**Results for crystals of space group I4/mmm that contain sulfur: density, minimum optical phonon frequency, maximum zone-centre phonon frequency without LO shift and mean nearest-neighbour distance**

The following table gives the density, minimum optical phonon frequency, maximum zone-centre phonon frequency without LO shift and mean nearest-neighbour distance for 8 crystals of space group I4/mmm that contain sulfur. The values are results of PET-OMat-S calculations run in UPET.

| crystal | density (g/cm³) | min. optical phonon at Γ (cm⁻¹) | max. phonon at Γ, no LO shift (cm⁻¹) | mean nearest-neighbour distance (Å) |
|---|---|---|---|---|
| K6SeS2 | 1.93 | 52 | 195.13 | 3.26 |
| Li6SeS2 | 2.10 | 115 | 466.72 | 2.50 |
| Na6SeS2 | 2.10 | 74 | 248.17 | 2.87 |
| CaGe4S5 | 3.87 | -127 | 277.67 | 2.62 |
| Mg2Sn2PbS5 | 4.71 | -104 | 323.79 | 2.64 |
| Sn3SeS2 | 5.33 | -62 | 161.40 | 2.91 |
| Sn2Pb3S7 | 5.92 | -109 | 337.25 | 2.63 |
| Zn5Te4S | 5.98 | -133 | 284.16 | 2.65 |

Crystals with a higher density tend to have a lower minimum optical phonon frequency, although the relation is not strict. A counterexample is provided by Sn3SeS2 and CaGe4S5. The former has the higher density, 5.33 g/cm³ as opposed to 3.87 g/cm³, but the higher minimum optical phonon frequency, -62 cm⁻¹ as opposed to -127 cm⁻¹. The minimum optical phonon frequency ranges from -133 cm⁻¹ for Zn5Te4S to 115 cm⁻¹ for Li6SeS2. Negative entries in the phonon frequency table represent imaginary frequencies. Their presence shows that the structure, as given, is not stable.